# Density of states near the Fermi level and maximum atomic spin moment for a set of point defects in crystals that contain manganese

For 11 point defects in crystals that contain manganese, the table gives the density of states near the Fermi level and maximum atomic spin moment as obtained from PBEsol calculations carried out with VASP.

| crystal | crystal structure | defect | DOS within 0.4 eV of the Fermi level (states/eV per atom) | max. spin moment of an atom (μB) |
|---|---|---|---|---|
| Mn2Ge | P6_3/mmc | Sb-doped, cell of 36 atoms | 0.95 | 2.274 |
| Mn5Si3 | P6_3/mcm | 16.7% Sb | 0.89 | 3.166 |
| MnNi | P4/mmm | Hg-doped, cell of 36 atoms | 0.84 | 3.218 |
| MnGaCo2 | Heusler | Al-doped, cell of 32 atoms | 0.70 | 2.688 |
| MnNiP | P-62m | 11.1% Cu | 0.66 | 2.233 |
| Mn2ZnTe3 | P-3m1 | Mn-on-Te antisite (next to 3 Mn and 3 Zn), cell of 24 atoms | 0.63 | 3.806 |
| MnZn | CsCl type | 12.5% Ni | 0.61 | 2.849 |
| LiMnAs | P4/nmm | Mn-on-Li antisite, cell of 24 atoms | 0.40 | 3.571 |
| LiMnPd2 | Heusler | Bi-doped, cell of 32 atoms | 0.37 | 3.862 |
| MnInO3 | P6_3/mmc | 12.5% Sn | 0.17 | 3.761 |
| MnCdSeS | R3m | Cd-on-Mn antisite, cell of 32 atoms | 0.17 | 4.192 |

Of the crystals listed, the Cd-on-Mn antisite in MnCdSeS has the largest maximum atomic spin moment, 4.192 μB, and MnNiP with 11.1% Cu the smallest, 2.233 μB. There is a general tendency in the table for the maximum atomic spin moment to be smaller when the density of states near the Fermi level is higher. Mn5Si3 with 16.7% Sb and MnNiP with 11.1% Cu go against this trend. Mn5Si3 with 16.7% Sb has the higher density of states near the Fermi level of the two (0.89 states/eV per atom against 0.66 states/eV per atom), yet its maximum atomic spin moment, 3.166 μB, is larger than that of MnNiP with 11.1% Cu, 2.233 μB.